### Crystals that contain lutetium: calculated refractive index, minimum optical phonon frequency and minimum direct gap

For 8 crystals that contain lutetium, the refractive index, minimum optical phonon frequency and minimum direct gap were calculated with r2SCAN using the unnamed plane-wave code, and the values are given below. Unlike the other columns, the mean atomic mass follows directly from the formula.

```json
[
  {"crystal": "Lu3NbO7", "structure": "Pnma", "mean atomic mass (u)": 66, "long-wavelength refractive index": 2.1, "min. optical phonon at Γ (cm⁻¹)": 37.3, "minimum direct gap (eV)": 3.2},
  {"crystal": "LuYSc2O6", "structure": "Imm2", "mean atomic mass (u)": 45, "long-wavelength refractive index": 2.1, "min. optical phonon at Γ (cm⁻¹)": -102.5, "minimum direct gap (eV)": 4.0},
  {"crystal": "LuGaO3", "structure": "R-3c", "mean atomic mass (u)": 59, "long-wavelength refractive index": 2.1, "min. optical phonon at Γ (cm⁻¹)": -137.6, "minimum direct gap (eV)": 4.7},
  {"crystal": "LuNbO4", "structure": "C2/m", "mean atomic mass (u)": 55, "long-wavelength refractive index": 2.0, "min. optical phonon at Γ (cm⁻¹)": 36.6, "minimum direct gap (eV)": 4.0},
  {"crystal": "Lu2O3", "structure": "R-3c", "mean atomic mass (u)": 80, "long-wavelength refractive index": 2.0, "min. optical phonon at Γ (cm⁻¹)": 112.4, "minimum direct gap (eV)": 4.6},
  {"crystal": "LuHO2", "structure": "Pmn2_1", "mean atomic mass (u)": 52, "long-wavelength refractive index": 1.9, "min. optical phonon at Γ (cm⁻¹)": 86.0, "minimum direct gap (eV)": 5.0},
  {"crystal": "LuScF6", "structure": "P2/m", "mean atomic mass (u)": 42, "long-wavelength refractive index": 1.6, "min. optical phonon at Γ (cm⁻¹)": -85.1, "minimum direct gap (eV)": 5.4},
  {"crystal": "LuYF6", "structure": "P2/m", "mean atomic mass (u)": 47, "long-wavelength refractive index": 1.5, "min. optical phonon at Γ (cm⁻¹)": -30.7, "minimum direct gap (eV)": 7.6}
]
```

Where the minimum direct gap is larger, the refractive index is mostly lower. Against the trend, a larger minimum direct gap is found for LuGaO3 than for LuNbO4 (4.7 eV and 4.0 eV), whereas the refractive index of LuGaO3 is higher: 2.1, compared with 2.0. The phonon frequencies are tabulated with imaginary frequencies given a negative sign. An imaginary frequency signals that the structure, as set up, is not stable.